# Mean nearest-neighbour distance, density, birefringence and elastic constant C13 for a set of crystals that contain scandium

We calculated the mean nearest-neighbour distance, density, birefringence and elastic constant C13 for 6 crystals that contain scandium and collected the results in the table below. The method was PBEsol, and the program was VASP.

| crystal | structure | mean nearest-neighbour distance (Å) | density (g/cm³) | birefringence, extraordinary less ordinary index | C13 (GPa) |
|---|---|---|---|---|---|
| Sc2GaInO6 | P-3m1 | 2.0624 | 5.05 | −0.0473 | 85.7 |
| ScAgO2 | P6_3/mmc | 2.0642 | 5.65 | −0.1273 | 91.0 |
| ScInO3 | P6_3/mmc | 2.0822 | 5.40 | −0.0139 | 93.9 |
| ScGaIn2O6 | P-6m2 | 2.0342 | 6.00 | −0.0023 | 113.9 |
| Lu2ScAlO6 | R3 | 2.0023 | 7.49 | −0.0724 | 115.0 |
| ScAlO3 | R3m | 1.9107 | 3.84 | −0.1122 | 148.5 |

Looking down the birefringence column, we found the largest value for ScGaIn2O6 (-0.0023) and the smallest for ScAgO2 (-0.1273). We looked for a trend between the birefringence and the mean nearest-neighbour distance and did not find one in this table.